# Table of density and volume per atom for crystals that contain tin

Using VASP with r2SCAN+rVV10, density and volume per atom were calculated for 15 crystals that contain tin. The table gives the results. No calculation lies behind the mean atomic mass. It is fixed by the composition in the formula.

```
crystal,structure,density (g/cm³),mean atomic mass (u),volume per atom (Å³)
TaSn2BiO6,Pmm2,7.5,72.3,16.08
SnSe,P6_3mc,5.7,98.8,28.82
PbSnS2,Amm2,6.5,97.5,24.82
MgSn2S3,Immm,4.5,59.7,22.18
Pt2SnS6,P-31m,6.2,77.9,21.01
Zr2Sn3Se10,C2/m,5.6,88.6,26.36
SiSn,zinc blende,4.5,73.4,27.14
TaSnSe4,P-6m2,7.1,102.6,23.92
Sn3Sb6Te7Se5,P1,6.2,113.1,30.45
Sn4Se3S,Pmm2,5.8,93.0,26.48
SnO2,P4_2/nmc,7.5,50.2,11.18
Sn2SeS,Amm2,5.7,87.1,25.23
MgZn2Sn3O6,P4mm,5.0,50.6,16.72
Sn2TeSe,P2_1/m,6.2,111.0,29.83
ZnCdSnO3,P4mm,6.2,57.4,15.46
```

The volume per atom ranges from 11.18 Å³ for SnO2 to 30.45 Å³ for Sn3Sb6Te7Se5. Sorting by mean atomic mass puts the crystals roughly, but not strictly, in order of rising volume per atom. Compare TaSnSe4 with SiSn. The mean atomic mass of TaSnSe4 is 102.6 u, that of SiSn 73.4 u, and yet the volume per atom of TaSnSe4 (23.92 Å³) is smaller than that of SiSn (27.14 Å³). For TaSn2BiO6 the mean atomic mass is 72.3 u and for SiSn it is 73.4 u, nearly equal. The volume per atom, however, is 16.08 Å³ for TaSn2BiO6 and 27.14 Å³ for SiSn. Mean volume per atom: 14.86 Å³ for the 4 crystals that contain oxygen, 26.02 Å³ for all others.